Below are the minimum direct gaps of 12 crystals that contain selenium. The values come from revTPSS calculations done in VASP 6.6.1, not from measurement. Before these calculations, the structures had been relaxed with PBEsol. The column with the mean atomic mass needs no calculation, since the formula fixes it.

| crystal | structure | mean atomic mass (u) | minimum direct gap (eV) |
|---|---|---|---|
| Na2SeO4 | Cmcm | 27.0 | 3.846 |
| Zn6SeS5 | P-4m2 | 52.6 | 2.113 |
| K5CuSe3 | P-62m | 55.1 | 0.851 |
| LiYSe2 | R-3m | 63.4 | 2.725 |
| MgCd2SeS2 | P3m1 | 65.4 | 1.282 |
| YAlSe3 | P6_3/mmc | 70.6 | 0.359 |
| Al2GaInSe6 | R3 | 71.2 | 0.668 |
| NaAsTeSe | P3m1 | 76.1 | 0.704 |
| La3Y3TaNbSe14 | P1 | 93.8 | 0.747 |
| In2CdSe4 | P-42m | 94.0 | 1.114 |
| HgPbTeSe | R3m | 153.6 | 0.504 |
| Pb4Te3Se | P4/mmm | 161.3 | 0.332 |

Of all entries, Na2SeO4 has the largest minimum direct gap (3.846 eV), while Pb4Te3Se has the smallest (0.332 eV). As a rule, the minimum direct gap tends to be smaller where the mean atomic mass is higher. Against the tendency, the minimum direct gap of In2CdSe4 is larger than that of YAlSe3 (1.114 eV against 0.359 eV), even though In2CdSe4 has the higher mean atomic mass (94.0 u against 70.6 u). A further exception is MgCd2SeS2 compared with K5CuSe3. The mean atomic mass of MgCd2SeS2 is higher (65.4 u versus 55.1 u), while its minimum direct gap is larger (1.282 eV versus 0.851 eV). If we take only the 3 crystals that contain tellurium, the mean minimum direct gap is 0.513 eV, compared with 1.523 eV for the remaining ones. These results say nothing about whether every crystal listed can actually be made. Some of them exist only on paper.